Computed density of states near the Fermi level, distance to the site's neighbours, substitution energy and change in volume per atom for a set of point defects in crystals that contain silicon

Listed below are the density of states near the Fermi level, distance to the site's neighbours, substitution energy and change in volume per atom of 12 point defects in crystals that contain silicon, each computed at the r2SCAN level with the unnamed plane-wave code.

| crystal | crystal structure | defect | DOS within 0.4 eV of the Fermi level (states/eV per atom) | mean distance to neighbours (Å) | substitution energy (eV) | change in volume (%) |
|---|---|---|---|---|---|---|
| NiSi | P2_13 | Sb-doped, cell of 32 atoms | 0.364 | 2.5668 | 2.5 | 3.567 |
| Si5Sn | P-3m1 | B-doped, cell of 36 atoms | 0.068 | 2.1977 | 0.1 | −2.430 |
| YRu2Si2 | I4/mmm | Ca-doped, cell of 25 atoms | 0.444 | 3.2311 | 1.1 | 0.379 |
| WSi2 | I4/mmm | Cd-doped, cell of 27 atoms | 0.233 | 2.6934 | 2.9 | 2.300 |
| ThOs2Si2 | I4/mmm | Ru-doped, cell of 25 atoms | 0.447 | 2.3981 | −0.4 | −0.081 |
| TaSi5C6 | P3m1 | N-doped, cell of 48 atoms | 0.166 | 1.9336 | −0.9 | −0.402 |
| VSi2 | P6_422 | Bi-doped, cell of 27 atoms | 0.447 | 2.7109 | 3.8 | 4.427 |
| CoNi3Si4 | Pm | Ge-doped, cell of 32 atoms | 0.272 | 2.4432 | 0.6 | 0.722 |
| SiSn | Cm | Al-doped, cell of 32 atoms | 0.111 | 2.6221 | −0.1 | 0.261 |
| Ti2TaVSi4 | Pmm2 | Zr-doped, cell of 32 atoms | 0.515 | 2.8809 | −0.2 | 2.593 |
| Ta6AlSiC4 | P-6m2 | N-doped, cell of 48 atoms | 0.324 | 2.2318 | −0.4 | −0.116 |
| CoSi2 | fluorite | Zn-doped, cell of 24 atoms | 0.226 | 2.4461 | 2.1 | 2.346 |

In most cases, a higher substitution energy was accompanied by a larger change in volume per atom. Compared with Zr-doped Ti2TaVSi4, Ca-doped YRu2Si2 had a higher substitution energy (1.1 eV against −0.2 eV) but a smaller change in volume per atom (0.379 % against 2.593 %), contrary to the trend. An additional deviation was observed between B-doped Si5Sn and Ru-doped ThOs2Si2. Compared with Ru-doped ThOs2Si2, B-doped Si5Sn showed a higher substitution energy (0.1 eV against −0.4 eV), while its change in volume per atom was smaller (−2.430 % against −0.081 %). Of the crystals in the table, Bi-doped VSi2 had the largest change in volume per atom (4.427 %) and B-doped Si5Sn the smallest change in volume per atom (−2.430 %).

The defects carried no charge, and the pure elements served as the reference for exchanged atoms in their energies.